### Films with (11-20) faces and their computed minimum direct gap, ionisation energy and electron affinity

I calculated the minimum direct gap, ionisation energy and electron affinity of 10 films with (11-20) faces with PBEsol, using Quantum ESPRESSO, and put the results in the table below. The structures were relaxed beforehand with PBE, not with the method used for these values.

```
crystal         crystal structure                    film  minimum direct gap (eV)  ionisation energy (eV)  electron affinity (eV)
In2CS(11-20)                  R3m                   7.7 Å                     0.64                    4.98                     4.4
B2SbP(11-20)                 P3m1                   3.5 Å                     0.81                    5.17                     4.4
AlBAs2(11-20)                   –  9 Å, As at the surface                     0.84                    4.95                     4.6
Al2BAs3(11-20)               P3m1                   7.7 Å                     0.91                    5.20                     4.4
Al2PN(11-20)                 P3m1                   8.7 Å                     1.05                    5.08                     4.0
Si3Sn(11-20)                  R3m         8.1 Å, H-capped                     1.09                    4.67                     3.6
ScAgS2(11-20)                 R3m                   7.5 Å                     1.75                    5.82                     4.1
CdZnS2(11-20)                P3m1                   8.0 Å                     2.02                    6.16                     4.1
BN(11-20)                wurtzite                   6.4 Å                     3.95                    6.53                     3.0
BaSrF4(11-20)                R-3m                   4.3 Å                     5.82                    6.92                     1.1
```

I get the highest ionisation energy for BaSrF4(11-20), 6.92 eV, and the lowest ionisation energy for Si3Sn(11-20), 4.67 eV. The minimum direct gap and the ionisation energy follow each other fairly well: a larger minimum direct gap mostly means a higher ionisation energy, with some exceptions. I'd point to Si3Sn(11-20) and B2SbP(11-20) as one exception. The minimum direct gap is 1.09 eV for Si3Sn(11-20) and 0.81 eV for B2SbP(11-20), while the ionisation energy is 4.67 eV for Si3Sn(11-20) and 5.17 eV for B2SbP(11-20), so the ionisation energy of Si3Sn(11-20) is lower despite its larger minimum direct gap. I get a mean ionisation energy of 5.08 eV for the 3 crystals that contain aluminium and 5.75 eV for all others.